Table of elastic constant C13, volume per atom and elastic constant C44, crystals of space group P3m1

Calculations with PET-OMat-S in UPET gave the elastic constant C13, volume per atom and elastic constant C44 shown here. The set covers 15 crystals of space group P3m1.

| crystal | C13 (GPa) | volume per atom (Å³) | C44 (GPa) |
|---|---|---|---|
| Zr2WMo3N6 | 194.1 | 10.79 | 238.1 |
| MnCoRu2 | 141.2 | 12.27 | 130.1 |
| Zn5CuO6 | 90.6 | 12.30 | 33.0 |
| Ta3VN2 | 193.6 | 12.85 | 77.3 |
| Al3NiCuRu | 86.2 | 12.96 | 25.1 |
| CoNiRuSi6 | 130.2 | 13.79 | 47.4 |
| AlCuIr2 | 117.5 | 13.94 | 74.5 |
| AlGa4B3As4N4 | 44.0 | 14.13 | 55.5 |
| Zn4Be4SeS7 | 40.2 | 17.72 | 34.0 |
| InAu2PdSn | 50.9 | 21.65 | 14.1 |
| Si4GeSn | 32.2 | 23.26 | 40.6 |
| MgZn2Cd3S6 | 38.4 | 23.61 | 18.5 |
| AlIn2P3 | 34.5 | 24.45 | 31.6 |
| ZnCd3SeS3 | 36.5 | 25.54 | 16.7 |
| ZnCd5Te4Se2 | 24.2 | 33.00 | 12.9 |

The elastic constant C13 is highest for Zr2WMo3N6 and lowest for ZnCd5Te4Se2. The two values are 194.1 GPa and 24.2 GPa. A higher elastic constant C13 usually goes with a smaller volume per atom in this table.

CoNiRuSi6 goes against this. Its elastic constant C13 is higher than that of Zn5CuO6 (130.2 GPa against 90.6 GPa). Yet its volume per atom is larger (13.79 Å³ against 12.30 Å³). Likewise, AlCuIr2 does not follow the tendency when set against Al3NiCuRu. Its elastic constant C13 is 117.5 GPa, while Al3NiCuRu has 86.2 GPa. So AlCuIr2 has the higher elastic constant C13. Its volume per atom of 13.94 Å³ is still larger than the 12.96 Å³ of Al3NiCuRu. Split the table by whether the crystals contain nitrogen. The 3 that do have a mean elastic constant C13 of 143.9 GPa. The others have 68.5 GPa.